Here we report the work function and density of states near the Fermi level for 10 films that contain nickel, all calculated with PBE using SIESTA.

| crystal | crystal structure | film | work function (eV) | DOS within 0.2 eV of the Fermi level (states/eV per atom) |
|---|---|---|---|---|
| NiSi2(111) | – | 13 Å, Si at the surface | 4.46 | 0.33 |
| Zn2NiPd(110) | Pmmm | 8.6 Å | 4.45 | 0.39 |
| Al3NiPt(11-20) | P3m1 | 6.2 Å | 4.42 | 0.39 |
| NiPdSi2(010) | Pmn2_1 | 16.1 Å | 4.70 | 0.39 |
| Ni2SiGe(100) | Pmn2_1 | 8.5 Å | 4.46 | 0.48 |
| NiSi(001) | – | 8 Å, Si at the surface | 4.35 | 0.52 |
| SrNi2Ge2(100) | I4/mmm | 12.4 Å | 3.53 | 0.68 |
| MnCo2Ni(110) | Pmm2 | 8.2 Å | 4.40 | 1.19 |
| NiPt(11-20) | R-3m | 8.1 Å | 4.59 | 1.73 |
| VNi2(001) | Immm | 3.8 Å | 4.67 | 2.12 |

Knowing the work function of a crystal here tells little about its density of states near the Fermi level. NiPdSi2(010) and VNi2(001) match closely in work function (4.70 eV against 4.67 eV) and still differ clearly in density of states near the Fermi level (0.39 states/eV per atom against 2.12 states/eV per atom).